Calculated values (PET-OMat-S, UPET) of the bulk modulus, density, transverse speed of sound and shear modulus are listed for 13 elemental crystals.

| crystal | bulk modulus (GPa) | density (g/cm³) | transverse speed of sound (km/s) | shear modulus (GPa) |
|---|---|---|---|---|
| Si (Ia-3) | 82 | 2.53 | 4.485 | 50.93 |
| Ni (fcc) | 207 | 9.05 | 3.207 | 93.11 |
| Mo (bcc) | 246 | 10.09 | 3.305 | 110.21 |
| Sn (I4/mmm) | 49 | 7.10 | 1.019 | 7.35 |
| Cr (bcc) | 204 | 7.46 | 3.976 | 117.92 |
| Hf (fcc) | 89 | 13.23 | 1.723 | 39.14 |
| Ni (I4/mmm) | 207 | 8.97 | 3.211 | 93.34 |
| Fe (bcc) | 123 | 8.14 | 3.162 | 81.40 |
| Li (hcp) | 13 | 0.57 | 2.741 | 4.31 |
| Ru (hcp) | 295 | 12.19 | 3.810 | 176.94 |
| Sc (hcp) | 50 | 3.03 | 2.851 | 24.59 |
| C (P4_32_12) | 401 | 3.52 | 12.049 | 511.11 |
| Y (P6_3/mmc) | 34 | 4.57 | 2.099 | 20.12 |

Crystals with a higher shear modulus mostly have a higher transverse speed of sound as well. Counterexample: Mo and Si. Shear modulus: 110.21 GPa and 50.93 GPa. Transverse speed of sound: 3.305 km/s and 4.485 km/s. So Mo has the higher shear modulus and yet the lower transverse speed of sound.